The table below lists the elastic constant C44 and mean nearest-neighbour distance of 14 crystals of two elements, all calculated with HSE06 in the unnamed code.

<table>
<tr><th>crystal</th><th>structure</th><th>C44 (GPa)</th><th>mean nearest-neighbour distance (Å)</th></tr>
<tr><td>In2Rh</td><td>P4/mmm</td><td>40.23</td><td>2.7393</td></tr>
<tr><td>Mo3Ge</td><td>Pm-3n</td><td>122.70</td><td>2.5281</td></tr>
<tr><td>AlN</td><td>zinc blende</td><td>194.44</td><td>1.8902</td></tr>
<tr><td>TiCu2</td><td>P6/mmm</td><td>36.79</td><td>2.4811</td></tr>
<tr><td>ZnS</td><td>R3m</td><td>29.36</td><td>2.3489</td></tr>
<tr><td>NbO2</td><td>I4_1/a</td><td>95.35</td><td>1.9467</td></tr>
<tr><td>SnO2</td><td>I-42d</td><td>7.53</td><td>1.9322</td></tr>
<tr><td>VRu3</td><td>Cu3Au type</td><td>207.40</td><td>2.6519</td></tr>
<tr><td>TaN</td><td>WC type</td><td>264.02</td><td>2.2189</td></tr>
<tr><td>Ti3N2</td><td>R-3m</td><td>135.44</td><td>2.0792</td></tr>
<tr><td>ScN</td><td>zinc blende</td><td>79.76</td><td>2.1061</td></tr>
<tr><td>ZnO</td><td>wurtzite</td><td>42.86</td><td>1.9774</td></tr>
<tr><td>IrPb</td><td>NiAs type</td><td>91.39</td><td>2.7594</td></tr>
<tr><td>VMo</td><td>CsCl type</td><td>18.29</td><td>2.6340</td></tr>
</table>

There is no clear pattern linking the elastic constant C44 to the mean nearest-neighbour distance in these data.